Calculated minimum direct gaps of crystals of two elements

Calculations with B1WC in VASP give the minimum direct gaps of 10 crystals of two elements, collected in the table. All structures had been relaxed with r2SCAN prior to these calculations. The column of mean atomic mass is derived from the formula alone.

| crystal | minimum direct gap (eV) | mean atomic mass (u) |
|---|---|---|
| Al2O3 (R-3c) | 7.809 | 20.39 |
| SiO2 (C222_1) | 7.434 | 20.03 |
| SiO2 (rutile) | 7.318 | 20.03 |
| MgO (rock salt) | 6.273 | 20.15 |
| BP (R-3m) | 3.393 | 20.89 |
| MgTe (zinc blende) | 3.234 | 75.95 |
| MgTe (rock salt) | 3.067 | 75.95 |
| MgTe (NiAs type) | 2.765 | 75.95 |
| Si9Sn (I-4) | 1.891 | 37.15 |
| SnS (Pnma) | 1.846 | 75.38 |

A larger minimum direct gap mostly goes with a lower mean atomic mass. The trend does not hold for MgTe (zinc blende) and Si9Sn. Although the minimum direct gap of MgTe (zinc blende) is larger (3.234 eV versus 1.891 eV), its mean atomic mass, 75.95 u, is higher than that of Si9Sn, 37.15 u. The comparison of Al2O3 with SiO2 (rutile) shows the same kind of deviation, as Al2O3 has a larger minimum direct gap, 7.809 eV compared with 7.318 eV, and nevertheless a higher mean atomic mass, 20.39 u compared with 20.03 u. Crystals that contain oxygen, 4 in number, average 7.208 eV in minimum direct gap, while the rest average 2.699 eV. With 7.809 eV, Al2O3 shows the largest minimum direct gap. SnS shows the smallest, with 1.846 eV.